The table lists outward shift of the neighbours, defect formation energy and maximum shift of a host atom for 10 carbon vacancies in crystals that contain nitrogen. All values were calculated with MACE-MPA-0 in MACE 0.3.16.

```
crystal,crystal structure,defect,mean outward shift of neighbours (Å),defect formation energy (eV),max. shift of a host atom (Å)
Hf4CN3,Pm-3m,"C vacancy, cell of 31 atoms",0.052,2.2,0.052
ZrHf2CN2,P-3m1,"C vacancy, cell of 23 atoms",0.067,2.1,0.067
TaNbCN,R3m,"C vacancy, cell of 27 atoms",-0.017,0.7,0.078
Hf4C3N,Pm-3m,"C vacancy, cell of 31 atoms",0.079,2.0,0.082
Zr2Hf2C3N,R3m,"C vacancy (next to 6 Hf), cell of 31 atoms",0.075,2.0,0.084
ZrHfCN,R3m,"C vacancy, cell of 27 atoms",0.088,1.9,0.092
Zr4C3N,Pm-3m,"C vacancy, cell of 31 atoms",0.088,1.1,0.095
HfTi3CN3,P4/mmm,"C vacancy, cell of 31 atoms",0.069,1.5,0.101
Ti2CN,Amm2,"C vacancy (site 2 of 3), cell of 23 atoms",0.087,1.1,0.115
Ti4CN3,P4/mmm,"C vacancy, cell of 31 atoms",0.090,1.1,0.139
```

Outward shift of the neighbours and maximum shift of a host atom tend to move together. Where the outward shift of the neighbours is larger, the maximum shift of a host atom is mostly larger. The C vacancy in Hf4C3N goes against this. Its outward shift of the neighbours is larger than that of the C vacancy in HfTi3CN3, 0.079 Å against 0.069 Å. Yet its maximum shift of a host atom is smaller: 0.082 Å against 0.101 Å. Split the table in two. The 3 crystals that contain titanium average 0.118 Å in maximum shift of a host atom, the others 0.079 Å. All defects here are neutral. Energies refer to atoms exchanged with the pure elements.